The numbers below are calculated, not measured. They give mean nearest-neighbour distance and density for 8 crystals of space group R3m, from PBE runs in VASP 6.6.1. The mean atomic mass is not a result of the runs. It comes from the formula.

```
crystal       mean nearest-neighbour distance (Å)  density (g/cm³)  mean atomic mass (u)
SrEuTeSe                                     3.16              5.6                111.54
Cd4SeS3                                      2.58              4.8                 78.10
Al3Ga4Sb3As4                                 2.53              4.6                 73.20
FeNiRu2Si8                                   2.36              5.3                 45.11
SrHfO2F2                                     2.19              6.9                 56.02
Si2GeSn2C3                                   2.06              5.2                 50.28
Si5C3                                        1.94              3.0                 22.06
InB4N5                                       1.64              4.9                 22.81
```

SrEuTeSe has the largest mean nearest-neighbour distance, at 3.16 Å. InB4N5 has the smallest, at 1.64 Å. Mean atomic mass and mean nearest-neighbour distance tend to go together. Where the mean atomic mass is higher, the mean nearest-neighbour distance is usually larger too. SrHfO2F2 and FeNiRu2Si8 go against this. SrHfO2F2 has the higher mean atomic mass of the two (56.02 u against 45.11 u), but its mean nearest-neighbour distance is smaller: 2.19 Å against 2.36 Å. PBE usually gives volumes slightly larger than measured. So the densities come out slightly too low.